# A computational survey of density and bulk modulus in crystals of three elements

This table lists 13 crystals of three elements together with their density and bulk modulus, each computed with MACE-MPA-0 as implemented in MACE.

| crystal | density (g/cm³) | bulk modulus (GPa) |
|---|---|---|
| Sr4Te3S (Pm-3m) | 4.46 | 37.1 |
| Al2InSb3 (P3m1) | 4.64 | 46.4 |
| Mn2TeSe (P4/mmm) | 5.95 | 48.1 |
| Y4P2Se3 (P-6m2) | 4.41 | 55.1 |
| SrHfO2 (R3m) | 6.90 | 71.2 |
| Si5Ge4C (R3m) | 3.76 | 79.0 |
| Ga3In5N8 (P-4) | 6.50 | 127.7 |
| Mg3CuO4 (Cm) | 3.69 | 129.3 |
| ScGaO3 (R-3c) | 4.50 | 135.3 |
| Ti2FeRu (P4/mmm) | 7.58 | 191.8 |
| Si4SnC5 (I-4m2) | 4.18 | 195.2 |
| ZrVB4 (Immm) | 5.60 | 235.4 |
| WMo3C4 (Imm2) | 10.49 | 394.1 |

The density is highest for WMo3C4, at 10.49 g/cm³, and lowest for Mg3CuO4, at 3.69 g/cm³. No clear relationship between the bulk modulus and the density emerges from this table.